**Computed surface energy and band gap of films with (100) faces that contain oxygen**

We compute the surface energy and band gap of 16 films with (100) faces that contain oxygen with PBE, using CP2K 2026.2, and collect the results in the table.

| crystal | crystal structure | film | surface energy (J/m²) | band gap (eV) |
|---|---|---|---|---|
| HfO2(100) | I4_1/amd | 7.9 Å | 1.070 | 4.286 |
| SiGeO4(100) | C2 | 4.2 Å | 0.486 | 4.123 |
| LaAlO3(100) | I4/mcm | 8.1 Å | 1.216 | 3.760 |
| Sr2ZrHfO6(100) | I4/m | 8.7 Å | 1.159 | 3.674 |
| ZrGeO4(100) | I-4m2 | 3.9 Å | 0.672 | 3.141 |
| CsLiTeO4(100) | I-4 | 15.1 Å | 0.256 | 2.611 |
| Mg2ZnO3(100) | C2/m | 19.2 Å | 0.771 | 2.400 |
| HgWTeO6(100) | P-42_1m | 10.6 Å | 0.336 | 2.384 |
| AlGaTeO6(100) | P-42_1m | 4.6 Å | 0.943 | 1.706 |
| GeO2(100) | rutile | 11.1 Å | 0.798 | 1.557 |
| ScTaO4(100) | Cmmm | 6.7 Å | 1.312 | 1.534 |
| NbMnO4(100) | I-4m2 | 3.9 Å | 0.340 | 1.135 |
| SnO2(100) | rutile | 9.7 Å | 1.091 | 1.087 |
| LaZnSbO(100) | P4/nmm | 4.2 Å | 0.547 | 0.559 |
| Na3WMo2O6(100) | C2/m | 15.2 Å | 1.262 | 0.000 |
| MoSiO4(100) | Cmmm | 6.3 Å | 0.788 | 0.000 |

Of all entries, ScTaO4(100) has the highest surface energy, at 1.312 J/m², and CsLiTeO4(100) has the lowest, at 0.256 J/m². Sorting by the surface energy leaves the band gap without any clear pattern.